### Overview of work function and surface energy in films that contain silicon

Below are the work function and surface energy of 15 films that contain silicon. Every value was computed with r2SCAN using VASP.

```
crystal             crystal structure    film  work function (eV)  surface energy (J/m²)
TiWSi2(100)                    Pmn2_1   7.9 Å               4.341                  1.982
Si3Ge3Sn2C2(11-20)                R3m   5.6 Å               4.869                  0.672
NiRuSi2(100)                   Pmn2_1   9.0 Å               4.699                  2.170
W2Si3Ge(010)                     Amm2   9.1 Å               4.359                  2.231
NiSi(010)                        Pmmn   6.6 Å               4.875                  1.784
PdPtSiGe(100)                  Pmn2_1   7.2 Å               4.739                  1.395
SiC(100)                         Pmma   6.0 Å               4.403                  1.927
ZrTiSi4(001)                     C2/m  21.7 Å               4.281                  1.523
Pd5PtSi3(010)                    Amm2  22.2 Å               4.682                  1.540
BaSi(100)                        Cmcm   7.4 Å               3.144                  0.916
LaNi2Si(11-20)                   R-3m   4.0 Å               3.568                  1.567
LaPt2Si2(110)                  P4/nmm   6.4 Å               3.897                  1.341
YRu2Si2(100)                   I4/mmm   8.3 Å               4.438                  2.408
PdPtSi2(010)                   Pmn2_1  11.1 Å               4.904                  1.649
TaSiC2(11-20)                     R3m   8.0 Å               4.156                  1.967
```

The surface energy ranges from 0.672 J/m² for Si3Ge3Sn2C2(11-20) up to 2.408 J/m² for YRu2Si2(100). There is no clear trend linking the work function to the surface energy in this set. Si3Ge3Sn2C2(11-20) and NiSi(010) have almost the same work function (4.869 eV and 4.875 eV), but their surface energy differs clearly: 0.672 J/m² against 1.784 J/m².